Calculated lattice parameter a, effective hole mass and effective electron mass for crystals of space group P4/nmm

r2SCAN+rVV10 calculations in the unnamed code supply the lattice parameter a, effective hole mass and effective electron mass for the 11 crystals of space group P4/nmm of this table.

| crystal | a (Å) | hole mass (mₑ) | electron mass (mₑ) |
|---|---|---|---|
| Pb2SeS | 4.27 | 0.13 | 0.154 |
| LaBiS2O | 4.03 | 0.24 | 0.239 |
| NaAgSe | 4.19 | 0.26 | 0.109 |
| ZnSnO2 | 3.84 | 0.59 | 0.348 |
| LaBiTe2O | 4.28 | 0.69 | 0.136 |
| MgSnSe2 | 5.15 | 0.86 | 0.486 |
| MgSnO2 | 3.85 | 0.89 | 0.509 |
| SrSnBr4 | 5.60 | 1.05 | 0.560 |
| SnPbBr4 | 5.60 | 1.11 | 0.333 |
| MgSnS2 | 4.90 | 1.17 | 0.593 |
| SnPbF4 | 4.26 | 2.25 | 0.646 |

The effective electron mass ranges from 0.109 mₑ for NaAgSe to 0.646 mₑ for SnPbF4. Crystals with a larger effective hole mass tend to have a larger effective electron mass, though not in every case. One exception is NaAgSe. It has a larger effective hole mass than Pb2SeS, 0.26 mₑ against 0.13 mₑ, but a smaller effective electron mass, 0.109 mₑ against 0.154 mₑ. The 7 crystals that contain tin have a mean effective electron mass of 0.496 mₑ. The others average 0.160 mₑ.